The table lists Grüneisen parameter and Debye temperature for 6 crystals of space group Pmma, calculated with r2SCAN in VASP.

```
crystal,Grüneisen parameter at 300 K,elastic Debye temperature (K)
SiGe,0.647,475.6
OsRe,2.235,458.9
ScTi,0.875,374.0
PtW,2.287,371.6
NbPt,2.394,361.6
TaPt,2.458,305.9
```

TaPt has the largest Grüneisen parameter in the table (2.458), and SiGe has the smallest Grüneisen parameter (0.647). A larger Grüneisen parameter generally goes with a lower Debye temperature here, though not in every case. Not every pair fits. Although the Grüneisen parameter of OsRe is larger than that of ScTi (2.235, 0.875), its Debye temperature, 458.9 K, is higher than the 374.0 K of ScTi. Crystals that contain platinum (3 in the table) average 2.380 in Grüneisen parameter, while the others average 1.252.